The electron affinity, ionisation energy, band gap and mean nearest-neighbour distance of films that contain calcium from calculation

The electron affinity, ionisation energy, band gap and mean nearest-neighbour distance reported here for 7 films that contain calcium are calculated values. I obtained them with r2SCAN, as implemented in GPAW, and list them in the table.

\begin{tabular}{lrrrrrr}
\hline
crystal & crystal structure & film & electron affinity (eV) & ionisation energy (eV) & band gap (eV) & mean nearest-neighbour distance (Å) \\
\hline
CaC2(001) & I4/mmm & 15.8 Å & 4.4 & 6.33 & 1.89 & 1.6900 \\
SrCaTe2(110) & P4/mmm & 16.2 Å & 2.6 & 4.75 & 2.19 & 3.2280 \\
CaSe(110) & rock salt & 8.3 Å & 2.2 & 4.67 & 2.50 & 2.8575 \\
Ca3Br2F4(111) & – & 9 Å, Br at the surface & 3.1 & 7.84 & 4.76 & 2.4646 \\
CaCl2(111) & fluorite & 11.5 Å & 2.0 & 7.70 & 5.65 & 2.9004 \\
Ca3Cl2F4(111) & – & 9 Å, Cl at the surface & 2.9 & 8.96 & 6.10 & 2.4364 \\
CaF2(111) & – & 9 Å, F at the surface & 1.0 & 8.56 & 7.57 & 2.3594 \\
\hline
\end{tabular}

Of the crystals in the table, CaF2(111) has the largest band gap, 7.57 eV, and CaC2(001) has the smallest, 1.89 eV. As a rule, though not without exception, a crystal with a higher ionisation energy also has a larger band gap here. I find a departure from this tendency in CaC2(001) and CaSe(110). The ionisation energy is 6.33 eV for CaC2(001) and 4.67 eV for CaSe(110), so it is higher for CaC2(001), yet the band gap of CaC2(001), 1.89 eV, is smaller than the 2.50 eV of CaSe(110). The 3 crystals that contain fluorine have a mean band gap of 6.14 eV, compared with 3.06 eV for the remaining ones.